The table below lists the work function and surface energy of 10 films with (100) faces, calculated with PBE in SIESTA.

```
crystal        crystal structure    film  work function (eV)  surface energy (J/m²)
MoSO(100)                   Cmmm  10.4 Å                 5.0                  0.601
CoNi2Si6(100)               Immm   7.6 Å                 4.7                  1.439
FeNi(100)                   C2/m  12.4 Å                 4.7                  2.199
NiGe(100)                   Pnma   8.0 Å                 4.4                  1.834
RuCS(100)                 Pmn2_1   4.3 Å                 4.4                  0.996
TiAl2(100)                  Cmmm   7.9 Å                 3.9                  1.823
SrCu2Sb2(100)             P4/nmm   6.9 Å                 3.9                  0.674
W2Mo(100)                   C2/m   4.8 Å                 3.4                  4.010
BaAl4(100)                I4/mmm   9.1 Å                 3.0                  0.852
Sr4Sb2O(100)              I4/mmm  12.5 Å                 2.2                  0.845
```

No clear connection between the surface energy and the work function can be seen among these crystals. Of all entries, MoSO(100) has the lowest surface energy at 0.601 J/m², and W2Mo(100) the highest at 4.010 J/m².